Here we look at 10 films with (010) faces. Their ionisation energy, band gap and electron affinity were calculated in Quantum ESPRESSO with PW91, and the table below shows the results. The crystal structures used here had been relaxed beforehand with PBEsol.

| crystal | crystal structure | film | ionisation energy (eV) | band gap (eV) | electron affinity (eV) |
|---|---|---|---|---|---|
| ZrSiN2F2(010) | – | 7 Å, F at the surface | 6.0 | 2.7 | 3.22 |
| Zr3Si3N6Cl2F4(010) | – | 7 Å, Cl at the surface | 5.9 | 2.8 | 3.16 |
| RbHfAgTe3(010) | P2_1/m | 12.5 Å | 4.7 | 1.0 | 3.72 |
| RbC2N3(010) | Pbcm | 9.8 Å | 6.2 | 4.5 | 1.76 |
| AlBN2(010) | Pmc2_1 | 20.1 Å | 5.3 | 2.0 | 3.21 |
| Ta2O5(010) | Cmmm | 19.5 Å | 5.6 | 1.0 | 4.65 |
| Zr3Si3H2N6F4(010) | – | 7 Å, H at the surface | 5.6 | 2.5 | 3.11 |
| Zr3Si3Br2N6F4(010) | – | 7 Å, Br at the surface | 5.8 | 2.8 | 3.02 |
| HfSnO4(010) | – | 7 Å, O at the surface | 7.8 | 2.3 | 5.42 |
| Hf3Sn3Se4O8(010) | – | 7 Å, Se at the surface | 5.8 | 0.6 | 5.22 |

- Of all the crystals here, RbC2N3(010) has the largest band gap (4.5 eV), while Hf3Sn3Se4O8(010) has the smallest (0.6 eV).
- Crystals with a larger electron affinity tend to have a smaller band gap.
- Contrary to this tendency, HfSnO4(010) has a larger electron affinity than RbHfAgTe3(010) (5.42 eV against 3.72 eV), while its band gap is larger (2.3 eV against 1.0 eV).
- Grouping the crystals gives the following means for the band gap: 2.9 eV for the 6 that contain nitrogen, and 1.2 eV for the remainder.